## Degree of spin polarisation near the Fermi level and Fermi velocity of crystals that contain iridium

Here we look at 11 crystals that contain iridium. The table shows their degree of spin polarisation near the Fermi level and Fermi velocity. We calculated these values with WC, using FLEUR MaX-R8.1. All structures had been relaxed in advance. That relaxation used PBE, a different method. One column is different from the others. The mean atomic mass comes from the formula, not from the calculations.

```
crystal,structure,degree of spin polarisation (%),mean atomic mass (u),mean Fermi velocity (×10⁵ m/s)
FePt2Ir,Heusler,7.31,159.56,3.0
IrRu,CsCl type,9.05,146.64,3.1
CoIr2Ru,C2/m,6.21,136.11,4.2
CoIr,R-3m,10.24,125.58,3.8
NiCuIr,Fmm2,21.75,104.82,2.8
Ni2CuIr,Pmmm,5.18,93.29,2.0
Co3Ir,Cmmm,40.86,92.25,2.9
Co3Ir,P-6m2,13.09,92.25,2.8
Co2NiIr,P4/mmm,33.68,92.19,2.6
Mn2FeIr,Heusler,81.57,89.49,3.1
TiAl2Ir,I4/mmm,78.64,73.51,2.7
```

Which crystal has the highest degree of spin polarisation near the Fermi level? The answer is Mn2FeIr, with 81.57 %. The lowest degree of spin polarisation near the Fermi level is found for Ni2CuIr, with 5.18 %. There is a tendency in the table. Crystals with a higher degree of spin polarisation near the Fermi level generally show a lower mean atomic mass. It holds for most crystals, but not necessarily for all. Be careful with this trend. For IrRu, the degree of spin polarisation near the Fermi level is 9.05 % and the mean atomic mass is 146.64 u. For Ni2CuIr, the degree of spin polarisation near the Fermi level is 5.18 % and the mean atomic mass is 93.29 u. Here the higher degree of spin polarisation near the Fermi level comes with a mean atomic mass that is higher.